### Calculated band gaps for crystals that contain aluminium

Listed below are 13 crystals that contain aluminium together with their band gaps. The values come from SCAN calculations performed in VASP. The crystal structures used here had previously been relaxed with r2SCAN. Unlike the other columns, the mean atomic mass is obtained from the formula rather than from the calculations.

```
crystal        structure  mean atomic mass (u)  band gap (eV)
SrHfAl2O6         P4/mmm                  41.6            2.5
AlGa5As2P4          P3m1                  54.1            0.7
GaAlSb2              R3m                  85.1            0.3
Al2GaIn2P5           R3m                  50.8            1.4
Al2AgAu               Pm                  89.7            0.0
TiAl4Co2              Cm                  39.1            0.0
AlB5As2P4           P3m1                  29.6            0.0
AlNi                C2/m                  42.8            0.0
AlGaPN                Cm                  35.4            0.4
Al3Sb2N             Imm2                  56.4            0.0
Sc3Al3Ga5BN12       P31m                  31.0            2.6
InAlSb2             P3m1                  96.3            0.5
Al6CoPtRu4        P4/mmm                  68.3            0.0
```

In this set of crystals, the band gap shows no clear dependence on the mean atomic mass.